# Computed maximum gap near the Fermi level, distance to the site's neighbours, change in volume per atom and substitution energy for a set of point defects in crystals that contain germanium

The table lists 6 point defects in crystals that contain germanium with their maximum gap near the Fermi level, distance to the site's neighbours, change in volume per atom and substitution energy, calculated with PBEsol in VASP 6.6.1.

| crystal | crystal structure | defect | max. gap near the Fermi level (eV) | mean distance to neighbours (Å) | change in volume (%) | substitution energy (eV) |
|---|---|---|---|---|---|---|
| Mg2GeO4 | spinel | Si-doped, cell of 56 atoms | 3.378 | 1.6792 | -0.83 | -2.961 |
| Hf3Ge3N8 | R3 | O-doped, cell of 28 atoms | 0.762 | 2.0444 | 1.96 | -1.398 |
| Zn4GeSnO8 | F-43m | Cd-doped, cell of 28 atoms | 0.747 | 2.2479 | 2.54 | 1.071 |
| SiGe5N8 | R-3m | B-doped, cell of 28 atoms | 2.127 | 1.7234 | -3.40 | 1.939 |
| Si5GeC6 | P3m1 | B-doped, cell of 48 atoms | 1.250 | 1.9515 | 0.90 | 1.982 |
| Si3Ge3N8 | Pm | Sn-doped, cell of 28 atoms | 2.752 | 1.9821 | 3.89 | 3.940 |

Of all entries, the maximum gap near the Fermi level is largest for Si-doped Mg2GeO4, at 3.378 eV, and smallest for Cd-doped Zn4GeSnO8, at 0.747 eV. The distance to the site's neighbours and the maximum gap near the Fermi level tend to move in opposite directions. Sn-doped Si3Ge3N8 and B-doped SiGe5N8 run against this. Sn-doped Si3Ge3N8 has the larger distance to the site's neighbours (1.9821 Å against 1.7234 Å), but its maximum gap near the Fermi level, 2.752 eV, is larger than the 2.127 eV of B-doped SiGe5N8. Defect energies are given for neutral defects, with atoms exchanged with the pure elements.